## Substitution energy, distance to the site's neighbours and change in volume per atom computed for a set of gallium-doped crystals

We calculated substitution energy, distance to the site's neighbours and change in volume per atom for 11 gallium-doped crystals. All values come from PBE calculations carried out in VASP 6.6.1.

```
crystal     crystal structure                      defect  substitution energy (eV)  mean distance to neighbours (Å)  change in volume (%)
ZnCd2HgTe4                I-4  Ga-doped, cell of 32 atoms                       0.2                           2.8165                -0.007
Ta5Ge3                 I4/mcm  Ga-doped, cell of 32 atoms                       0.0                           2.6642                 0.024
Si                   I4_1/amd  Ga-doped, cell of 32 atoms                       0.2                           2.6449                 0.925
YScInN3                  Imm2  Ga-doped, cell of 30 atoms                      -0.2                           2.3507                -0.963
In2PN                    P3m1  Ga-doped, cell of 36 atoms                       0.1                           2.2056                -1.346
AlN                 rock salt  Ga-doped, cell of 54 atoms                       2.8                           2.0765                 0.605
BaMgMnO3                 Imm2  Ga-doped, cell of 36 atoms                       3.5                           2.0350                 0.628
Mg2SiSnN4                 I-4  Ga-doped, cell of 32 atoms                       0.6                           1.9807                -1.464
ZnSnO3                    R3c  Ga-doped, cell of 40 atoms                      -0.4                           1.9656                 0.954
InF3                     R-3c  Ga-doped, cell of 32 atoms                      -0.2                           1.9423                -3.648
Ge3N4                  P6_3/m  Ga-doped, cell of 28 atoms                       0.8                           1.9087                 1.000
```

The change in volume per atom and the distance to the site's neighbours vary largely independently of one another across the table. The largest distance to the site's neighbours in the table belongs to Ga-doped ZnCd2HgTe4 (2.8165 Å), the smallest to Ga-doped Ge3N4 (1.9087 Å).

The defects are neutral, and their energies are for atoms exchanged with the pure elements.